Below are band gaps of 9 crystals of space group Fddd. The values come from r2SCAN+rVV10 calculations run in VASP 6.6.1. Before this step, each structure was relaxed with r2SCAN. The mean atomic mass column comes from the chemical formula, not from the calculations.

| crystal | mean atomic mass (u) | band gap (eV) |
|---|---|---|
| K2TaAgS4 | 61.9 | 2.8 |
| K2NbAgS4 | 50.9 | 2.4 |
| K2AgSbS4 | 54.5 | 1.9 |
| K2VAgS4 | 45.7 | 1.5 |
| Ga2Ru | 80.2 | 0.3 |
| Al2Ru | 51.7 | 0.2 |
| TiGe2 | 64.4 | 0.0 |
| ZrSi2 | 49.1 | 0.0 |
| In2Ru | 110.2 | 0.0 |

Within these crystals, mean atomic mass says little about band gap. The mean atomic mass of K2NbAgS4 and Al2Ru is almost equal, 50.9 u and 51.7 u. Their band gap differs clearly: 2.4 eV against 0.2 eV.